### Basal-plane lattice thermal conductivity at 300 K and formation energy of crystals of three elements

For 15 crystals of three elements, the basal-plane lattice thermal conductivity at 300 K and formation energy were calculated with PET-MAD-S 1.6 in UPET. The results are listed in the table below.

```
crystal   structure  basal-plane lattice thermal conductivity at 300 K (W/(m K))  formation energy (eV/atom)
MgZn3Te4      I-42m                                                           17                       −0.71
MgCdTe2       P-4m2                                                            6                       −0.84
RbCaAs       P4/nmm                                                            2                       −1.05
GaAlN2          R3m                                                          167                       −1.15
ScIn5N6        P3m1                                                           65                       −0.42
CaMg2Sb2      P-3m1                                                            5                       −0.90
Sr2BrN         R-3m                                                            4                       −1.59
MgHgSe2        P3m1                                                            2                       −0.85
GaAl3N4        P3m1                                                          172                       −1.40
Al4AsP3         R3m                                                           72                       −0.70
GaIn5As6       P3m1                                                           16                       −0.37
In4AsP3       P-4m2                                                           38                       −0.37
KSnAs        P6_3mc                                                            4                       −0.51
RbCaSb       P4/nmm                                                            2                       −1.00
Mg4Te3Se      P-4m2                                                           12                       −1.17
```

Sorted by formation energy, the crystals show no systematic order in basal-plane lattice thermal conductivity at 300 K. Compare GaAlN2 and Mg4Te3Se. Their formation energies, −1.15 eV/atom and −1.17 eV/atom, are close, while their basal-plane lattice thermal conductivities at 300 K, 167 W/(m K) and 12 W/(m K), differ markedly.